Point defects in crystals that contain cadmium: calculated distance to the site's neighbours and substitution energy

Using VASP with PBEsol, distance to the site's neighbours and substitution energy were calculated for 13 point defects in crystals that contain cadmium. The table gives the results.

| crystal | crystal structure | defect | mean distance to neighbours (Å) | substitution energy (eV) |
|---|---|---|---|---|
| MgCdS2 | R3m | Cl-doped, cell of 28 atoms | 2.70 | 0.97 |
| CdCu2SnSe4 | I-42m | Ga-doped, cell of 32 atoms | 2.44 | -0.46 |
| ZnCd3Te4 | P-43m | Ga-doped, cell of 32 atoms | 2.76 | 0.83 |
| Cd2SnO4 | Pbam | Sb-doped, cell of 28 atoms | 2.05 | 0.71 |
| Cd3HgSeS3 | R3m | Ga-doped, cell of 32 atoms | 2.38 | -0.43 |
| MgCdTe2 | R3m | Zn-doped, −2% biaxial strain in the (0001) plane, cell of 28 atoms | 2.64 | 0.86 |
| MgCdSeS | Pmm2 | N-doped, cell of 24 atoms | 2.00 | 2.94 |
| Zn2CdS3 | P3m1 | Cu-doped, cell of 24 atoms | 2.26 | 0.99 |
| CdZnS2 | P3m1 | Sb-doped, cell of 32 atoms | 2.69 | 3.08 |
| Cd2GeSnO6 | R3 | Sb-doped, cell of 40 atoms | 2.01 | 0.97 |
| ZnCdTeSe | R3m | In-doped, cell of 28 atoms | 2.76 | 0.96 |
| CdS2 | Pa-3 | Se-doped, cell of 24 atoms | 2.22 | 0.17 |
| AlInCdO4 | R3m | Si-doped, cell of 28 atoms | 1.77 | 1.16 |

Of all entries, Sb-doped CdZnS2 has the highest substitution energy (3.08 eV) and Ga-doped CdCu2SnSe4 the lowest (-0.46 eV). For these entries, substitution energy and distance to the site's neighbours appear unrelated. Defect energies are for neutral defects, with atoms exchanged with the pure elements.